Sheets that contain sulfur: band gap, electron affinity and ionisation energy

What follows is a table of band gap, electron affinity and ionisation energy for 8 sheets that contain sulfur, computed with r2SCAN in the unnamed plane-wave code. All calculations start from structures already relaxed with PBE.

```
crystal    band gap (eV)  electron affinity (eV)  ionisation energy (eV)
Hf4Se7S             0.97                    4.97                    5.94
MgAu2SiS4           2.32                    3.31                    5.63
Zr4Se7S             0.83                    5.18                    6.01
Sc4Te4SeS           0.61                    4.87                    5.47
FeAu2SiS4           0.77                    4.45                    5.21
ZnAu2SiS4           2.05                    3.43                    5.48
HfSn2SeS5           0.90                    5.61                    6.50
Au2HgSiS4           1.21                    4.50                    5.72
```

There is a tendency for electron affinity and ionisation energy to rise together: where the electron affinity is larger, the ionisation energy is usually higher too. Not every crystal follows the trend. For Sc4Te4SeS the electron affinity is 4.87 eV, larger than the 3.31 eV of MgAu2SiS4, and still its ionisation energy (5.47 eV) is lower than that of MgAu2SiS4 (5.63 eV).